Calculated defect formation energy, outward shift of the neighbours and density of states near the Fermi level for point defects in crystals that contain zirconium

For 10 point defects in crystals that contain zirconium, we calculated the defect formation energy, outward shift of the neighbours and density of states near the Fermi level with PBEsol, using the unnamed plane-wave code. The results are given below.

```
crystal      crystal structure                                                             defect  defect formation energy (eV)  mean outward shift of neighbours (Å)  DOS within 0.4 eV of the Fermi level (states/eV per atom)
Zr6Al2Fe                 P-62m                                Fe-on-Al antisite, cell of 27 atoms                         1.135                                −0.083                                                      1.105
Zr2HfTi2N5                  Cm                  Ti-on-Zr antisite (site 2 of 2), cell of 30 atoms                         0.143                                −0.053                                                      0.387
Zr2TaCo2Si3             Cmc2_1                                       Ta vacancy, cell of 47 atoms                         3.456                                −0.033                                                      0.680
Zr3TiPt4Si4                 Pm         Zr vacancy (next to 6 Pt, 5 Si and 4 Zr), cell of 23 atoms                         4.053                                −0.029                                                      0.510
ZrAg                    P4/nmm                                       Ag vacancy, cell of 31 atoms                         1.137                                −0.028                                                      0.575
Zr2PtIr3Si4              P-4m2                                Ir-on-Zr antisite, cell of 40 atoms                         3.899                                −0.022                                                      0.423
ZrTi3Si8                  Amm2  Ti-on-Si antisite (next to 4 Si, 2 Ti and 2 Zr), cell of 36 atoms                         1.391                                 0.044                                                      0.384
ZrTi5N6                   C2/m                         Ti vacancy (site 2 of 3), cell of 35 atoms                         4.000                                 0.072                                                      0.354
Zr2HfTi3N6                  Cm          N vacancy (next to 1 Hf, 3 Ti and 2 Zr), cell of 35 atoms                         3.043                                 0.085                                                      0.389
ZrHfN2                      Pm                         Hf vacancy (site 3 of 3), cell of 23 atoms                         3.029                                 0.106                                                      0.259
```

The highest density of states near the Fermi level in the set belongs to the Fe-on-Al antisite in Zr6Al2Fe, at 1.105 states/eV per atom, while the Hf vacancy in ZrHfN2 has the lowest density of states near the Fermi level, at 0.259 states/eV per atom. The density of states near the Fermi level mostly decreases as the outward shift of the neighbours increases. The trend does not hold for the Ag vacancy in ZrAg and the Ti-on-Zr antisite in Zr2HfTi2N5. Although the outward shift of the neighbours of the Ag vacancy in ZrAg is larger (−0.028 Å compared with −0.053 Å), its density of states near the Fermi level is higher, at 0.575 states/eV per atom against 0.387 states/eV per atom. The mean density of states near the Fermi level is 0.347 states/eV per atom among the 4 crystals that contain nitrogen and 0.613 states/eV per atom among the rest.

The defects are neutral, and their energies refer to atoms exchanged with the pure elements.